**Silicon vacancies: maximum shift of a host atom, density of states near the Fermi level and outward shift of the neighbours**

Each row is one of 10 silicon vacancies, and the columns give its maximum shift of a host atom, density of states near the Fermi level and outward shift of the neighbours as calculated with r2SCAN using VASP 6.6.1.

```
crystal      crystal structure                                                           defect  max. shift of a host atom (Å)  DOS within 0.4 eV of the Fermi level (states/eV per atom)  mean outward shift of neighbours (Å)
Ni3PdRu4Si4                 Pm       Si vacancy (next to 6 Ni, 1 Pd and 2 Ru), cell of 23 atoms                           0.18                                                       0.81                                 -0.02
HfSi                      Pnma                                     Si vacancy, cell of 31 atoms                           0.10                                                       0.38                                 -0.02
Ta3NbSiC3                 Immm                                     Si vacancy, cell of 31 atoms                           0.15                                                       0.37                                 -0.12
W2MoSi4Ge2                Fmm2  Si vacancy (next to 2 Ge, 3 Mo, 3 Si and 2 W), cell of 26 atoms                           0.13                                                       0.34                                  0.01
SrAg2Si2                I4/mmm                                     Si vacancy, cell of 24 atoms                           0.15                                                       0.33                                  0.13
WMo3Si8                   C2/m                       Si vacancy (site 4 of 4), cell of 35 atoms                           0.09                                                       0.32                                  0.00
CaSi2                     R-3m                       Si vacancy (site 2 of 2), cell of 23 atoms                           0.14                                                       0.23                                  0.07
PtSi                      Pnma                                     Si vacancy, cell of 31 atoms                           0.16                                                       0.22                                  0.00
Si5C                     P-6m2                       Si vacancy (site 1 of 5), cell of 35 atoms                           0.76                                                       0.21                                  0.45
Si2GeC                     R3m                       Si vacancy (4-fold site), cell of 27 atoms                           0.43                                                       0.08                                  0.18
```

Among these crystals, the Si vacancy in Ta3NbSiC3 has the smallest outward shift of the neighbours (-0.12 Å) and the Si vacancy in Si5C the largest (0.45 Å). As a rule, the larger the outward shift of the neighbours, the lower the density of states near the Fermi level, though not without exceptions. The Si vacancy in PtSi and the Si vacancy in SrAg2Si2 break the rule: the Si vacancy in SrAg2Si2 has a larger outward shift of the neighbours (0.13 Å against 0.00 Å) and still a higher density of states near the Fermi level (0.33 states/eV per atom against 0.22 states/eV per atom). Mean outward shift of the neighbours: 0.17 Å for the 3 crystals that contain carbon, 0.02 Å for all others.